# Minimum direct gaps across crystals of space group R3m

This section reports the minimum direct gaps of 6 crystals of space group R3m. The values were computed at the vdW-DF-C09 level using SIESTA. The geometries used here come from an earlier relaxation with PBE+D3(BJ). Unlike the other columns, the mean atomic mass comes from the formula alone.

| crystal | minimum direct gap (eV) | mean atomic mass (u) |
|---|---|---|
| W4SeS7 | 1.64 | 86.6 |
| WMoS4 | 1.60 | 68.0 |
| InSb3S6 | 0.42 | 67.2 |
| MoSe2 | 1.55 | 84.6 |
| ScGaTeSe2 | 1.30 | 80.0 |
| MgAlGaS4 | 0.41 | 35.6 |

In general, the minimum direct gap rises with the mean atomic mass, though not in every case. MoSe2 and WMoS4 run against this tendency. MoSe2 has the higher mean atomic mass (84.6 u against 68.0 u), yet its minimum direct gap is smaller (1.55 eV against 1.60 eV).